We calculated the band gap, volume per atom and density of 9 crystals of four elements with LDA, running the calculations in CP2K. The table gathers the results.

| crystal | structure | band gap (eV) | volume per atom (Å³) | density (g/cm³) |
|---|---|---|---|---|
| Si2GeSnO8 | P-4m2 | 3.7 | 19.8 | 2.6 |
| CrGaS2Br2 | Pmm2 | 0.2 | 21.6 | 4.4 |
| Zn2Cd4Se3S3 | P3m1 | 0.6 | 24.0 | 5.3 |
| Al2GaInN4 | I-42m | 2.1 | 11.6 | 5.3 |
| YInCO | P6_3mc | 1.3 | 15.0 | 6.4 |
| InGaZnO4 | Imma | 1.7 | 11.3 | 6.6 |
| Cr4GaSiC2 | P-6m2 | 0.0 | 10.3 | 6.7 |
| Cd6Te2Se3S | C2/m | 0.0 | 23.2 | 7.2 |
| Ti2AlNiCu12 | Fmm2 | 0.0 | 11.7 | 8.4 |

Even with nearly equal density, at 6.6 g/cm³ for InGaZnO4 and 6.7 g/cm³ for Cr4GaSiC2, the two crystals differ clearly in band gap, which is 1.7 eV and 0.0 eV. As a rough rule, crystals with a higher density tend to have a smaller band gap.

InGaZnO4 and CrGaS2Br2 run against this tendency. InGaZnO4 has the higher density of the two (6.6 g/cm³ and 4.4 g/cm³), while its band gap is larger (1.7 eV and 0.2 eV). Splitting the table helps here. Crystals that contain oxygen, 3 in all, average 2.2 eV in band gap, and the rest average 0.5 eV.